# Band gap and net spin moment per atom for a set of crystals of space group C2/m that contain oxygen

The band gap and net spin moment per atom listed here for 10 crystals of space group C2/m that contain oxygen are calculated values (r2SCAN, the unnamed code).

| crystal | band gap (eV) | net moment per atom (μB) |
|---|---|---|
| KCrO2 | 2.609 | 0.00 |
| CuCrO2 | 1.909 | 0.00 |
| Na2Cu2TeO6 | 1.610 | 0.00 |
| Mg2VO3 | 1.577 | 0.00 |
| Na2CoSnO4 | 1.303 | 0.38 |
| NaFeO2 | 1.095 | 0.00 |
| Ba3IrO6 | 0.517 | 0.30 |
| AlNi2Cu3O6 | 0.000 | 0.17 |
| V3MoO8 | 0.000 | 0.42 |
| Mg5Cu2O7 | 0.000 | 0.14 |

A larger net spin moment per atom generally goes with a smaller band gap here, though not in every case. The tendency fails for Na2CoSnO4 compared with Mg5Cu2O7. Its net spin moment per atom is larger (0.38 μB against 0.14 μB), but its band gap is larger (1.303 eV against 0.000 eV).